### Calculated densities of states near the Fermi level of crystals that contain arsenic

For 13 crystals that contain arsenic, densities of states near the Fermi level were calculated with SCAN using VASP. The results are given below. The geometries were taken from a previous relaxation with PBEsol. The mean atomic mass follows directly from the composition and is not a calculation result.

| crystal | mean atomic mass (u) | DOS within 0.2 eV of the Fermi level (states/eV per atom) |
|---|---|---|
| InBAsN (R3m) | 53.6 | 0.0 |
| AlB3As2N2 (R3m) | 29.7 | 0.1 |
| AlGa3As2N2 (Cmm2) | 51.8 | 0.1 |
| AlIn3As2N2 (Pm) | 68.7 | 0.1 |
| Na4NiPdAs4 (C2/m) | 55.7 | 0.2 |
| In2AsN (P3m1) | 79.6 | 0.2 |
| LuCrAsS (P4/nmm) | 83.5 | 0.2 |
| SrAu2As2 (P4/nmm) | 126.3 | 0.3 |
| Nb2Mo2As3C (P3m1) | 76.8 | 0.4 |
| Fe2AsI (R3m) | 78.4 | 0.5 |
| AlAg2Pt2As (P4mm) | 118.0 | 0.5 |
| SrNi2As2 (P4/nmm) | 71.0 | 0.6 |
| WAs (wurtzite) | 129.4 | 0.9 |

Where the mean atomic mass is higher, the density of states near the Fermi level is usually higher too. LuCrAsS and SrNi2As2 do not follow this tendency. LuCrAsS has the higher mean atomic mass (83.5 u against 71.0 u), but its density of states near the Fermi level is lower (0.2 states/eV per atom against 0.6 states/eV per atom). Separating the 5 crystals that contain nitrogen from the others gives mean densities of states near the Fermi level of 0.1 states/eV per atom and 0.5 states/eV per atom, respectively.